Calculated minimum optical phonon frequency and formation energy of crystals that contain silicon

The table covers 6 crystals that contain silicon. Their minimum optical phonon frequency and formation energy were obtained from calculations with SevenNet-0 in SevenNet 0.13.0.

```
crystal           min. optical phonon at Γ (cm⁻¹)  formation energy (eV/atom)
Cd4SiGeO8 (I-4)                                54                     -1.6205
TiCoSi (P-62m)                                106                     -0.8399
Ni3PtSi3Ge (Pm)                                79                     -0.5042
CrSi2 (P6_422)                                119                     -0.4095
TiSiC2 (Pmc2_1)                               124                     -0.2487
TiSi3Ge4 (P-43m)                               51                      0.1555
```

Of all entries, the formation energy is highest for TiSi3Ge4, at 0.1555 eV/atom, and lowest for Cd4SiGeO8, at -1.6205 eV/atom. The minimum optical phonon frequency does not follow the formation energy in any clear way. Crystals that contain titanium, 3 in total, average -0.3110 eV/atom in formation energy. The remaining crystals average -0.8447 eV/atom.